## Crystals of four elements: calculated band gap, density and effective electron mass

Below are band gap, density and effective electron mass for 9 crystals of four elements. All numbers come from PW91 calculations run in SIESTA.

| crystal | structure | band gap (eV) | density (g/cm³) | electron mass (mₑ) |
|---|---|---|---|---|
| LuScTa2O8 | Cm | 3.563 | 6.76 | 0.98 |
| Y2TaSbO8 | P2 | 2.739 | 6.61 | 1.05 |
| Ba2SrTi3O9 | Cmmm | 1.730 | 5.64 | 0.58 |
| BaSrTi2O6 | I4mm | 1.794 | 5.40 | 0.61 |
| Sr2ZrTiO6 | P4/mcc | 2.508 | 5.15 | 0.78 |
| Cs2HgPdI6 | I4/mmm | 0.591 | 5.08 | 0.33 |
| TaNbP2O10 | P4mm | 3.060 | 4.80 | 1.47 |
| ZrTiZn2O6 | C2/m | 2.375 | 4.74 | 1.18 |
| Si2GeSnO8 | P1 | 2.740 | 3.49 | 0.64 |

At 1.47 mₑ, the effective electron mass of TaNbP2O10 is the largest in the set, while Cs2HgPdI6 sits at the bottom with 0.33 mₑ. In general, band gap and effective electron mass go up together here, with a few departures. Si2GeSnO8 and ZrTiZn2O6 go against this: Si2GeSnO8 has the larger band gap (2.740 eV against 2.375 eV), yet its effective electron mass is smaller, 0.64 mₑ against 1.18 mₑ. Averaged over the 3 crystals that contain tantalum, the effective electron mass is 1.17 mₑ, against 0.69 mₑ for the rest.

Usually PW91 overestimates volumes a little, so the densities are a little low. Not all of these crystals are known to be makeable. The calculations do not tell, and some exist only on paper.